Computed maximum zone-centre phonon frequency without LO shift, entropy at 298 K and bulk modulus for crystals of space group R-3

We calculated the maximum zone-centre phonon frequency without LO shift, entropy at 298 K and bulk modulus of 8 crystals of space group R-3 with PET-OMAD-S, using UPET, and collect the results here.

```
crystal   max. phonon at Γ, no LO shift (cm⁻¹)  entropy at 298 K (J/(K·mol of atoms))  bulk modulus (GPa)
CaMgC2O6                                  1426                                  16.06                  93
CaCdC2O6                                  1391                                  18.95                  90
MgTiO3                                     696                                  15.29                 168
TiZnO3                                     681                                  19.08                 184
ZrCdO3                                     619                                  22.85                 145
MgGeS3                                     367                                  26.39                  76
MgTiS3                                     351                                  27.55                  77
MgTiSe3                                    300                                  35.85                  62
```

- In this table, TiZnO3 has the highest bulk modulus, at 184 GPa, and MgTiSe3 the lowest, at 62 GPa.
- As a rule, the entropy at 298 K is lower where the bulk modulus is higher, with some exceptions.
- One exception is TiZnO3, with a bulk modulus of 184 GPa and an entropy at 298 K of 19.08 J/(K·mol of atoms), compared with CaMgC2O6, with a bulk modulus of 93 GPa and an entropy at 298 K of 16.06 J/(K·mol of atoms). Its bulk modulus is higher, but its entropy at 298 K is higher.
- Along MgTiO3 168 GPa, MgTiS3 77 GPa, MgTiSe3 62 GPa, where one element moves down its group and the rest stays the same, the bulk modulus goes down at every step.